Outward shift of the neighbours, density of states near the Fermi level and maximum shift of a host atom of tin vacancies in crystals that contain tin

Each row is one of 10 tin vacancies in crystals that contain tin. The columns give the outward shift of the neighbours, density of states near the Fermi level and maximum shift of a host atom. These are calculated values (r2SCAN, the unnamed code).

```
crystal,crystal structure,defect,mean outward shift of neighbours (Å),DOS within 0.4 eV of the Fermi level (states/eV per atom),max. shift of a host atom (Å)
Nb4Sn3,I4/mmm,"Sn vacancy (14-fold site), cell of 34 atoms",-0.04,0.60,0.134
Pd9Sn2Bi,P4/mmm,"Sn vacancy, cell of 23 atoms",-0.02,0.56,0.097
WSnO4,I4_1md,"Sn vacancy, cell of 23 atoms",0.12,0.37,0.220
Sn4S5,I4/m,"Sn vacancy, cell of 35 atoms",0.16,0.32,0.304
Li3Ag3Sn2,Pmm2,"Sn vacancy (site 1 of 2), −1% biaxial strain in the (001) plane, cell of 31 atoms",-0.01,0.28,0.210
Cu5AgSn2,Pmm2,"Sn vacancy (site 1 of 2), cell of 31 atoms",-0.13,0.27,0.349
SiGeSn2,P3m1,"Sn vacancy (next to 1 Ge and 3 Sn), cell of 31 atoms",-0.54,0.25,0.586
Ge2Sn,P3m1,"Sn vacancy (site 1 of 2), cell of 23 atoms",-0.24,0.23,0.344
SiGe6Sn,P3m1,"Sn vacancy, cell of 31 atoms",-0.31,0.18,0.408
Si9GeSn4,R3m,"Sn vacancy (site 1 of 4), cell of 41 atoms",-0.52,0.15,0.554
```

Compare the maximum shift of a host atom and density of states near the Fermi level columns. Mostly, where the maximum shift of a host atom is larger, the density of states near the Fermi level is lower. The trend is not strict. For the Sn vacancy in SiGeSn2 the maximum shift of a host atom is 0.586 Å, for the Sn vacancy in SiGe6Sn it is 0.408 Å. So the Sn vacancy in SiGeSn2 has the larger maximum shift of a host atom. But the density of states near the Fermi level of the Sn vacancy in SiGeSn2 (0.25 states/eV per atom) is higher than that of the Sn vacancy in SiGe6Sn (0.18 states/eV per atom).

The Sn vacancy in SiGeSn2 has the largest maximum shift of a host atom in the table, with 0.586 Å. The Sn vacancy in Pd9Sn2Bi has the smallest maximum shift of a host atom, with 0.097 Å. Group the crystals by whether they contain silicon. The 3 that do have a mean maximum shift of a host atom of 0.516 Å. Those that do not have a mean of 0.237 Å.